Data brief: volume per atom, lattice thermal conductivity at 300 K and density of crystals that contain aluminium

This brief covers 6 crystals that contain aluminium. Their volume per atom, lattice thermal conductivity at 300 K and density were calculated with PBEsol, run in VASP 6.6.1. Mean atomic masses are taken from the formulae, not from the calculations.

| crystal | structure | volume per atom (Å³) | lattice thermal conductivity at 300 K (W/(m K)) | density (g/cm³) | mean atomic mass (u) |
|---|---|---|---|---|---|
| Al3As2P | I-4m2 | 22.1 | 44.1 | 3.282 | 43.6 |
| Al2Se3 | I4_1md | 27.2 | 2.2 | 3.549 | 58.2 |
| Al3BAs4 | P-43m | 20.4 | 61.4 | 3.983 | 48.9 |
| ZnAlNO | Pmc2_1 | 11.1 | 25.0 | 4.594 | 30.6 |
| AlGa3InAs5 | R3m | 23.8 | 16.9 | 5.059 | 72.6 |
| Ga3AlN4 | I-42m | 11.1 | 112.3 | 5.445 | 36.5 |

Where the volume per atom is larger, the mean atomic mass is mostly higher too. For Al3As2P and Al3BAs4 the order is different: Al3As2P has the larger volume per atom (22.1 Å³ versus 20.4 Å³), while its mean atomic mass (43.6 u) is lower than that of Al3BAs4 (48.9 u). Splitting the table, the 3 crystals that contain arsenic give a mean volume per atom of 22.1 Å³, and the rest give 16.5 Å³.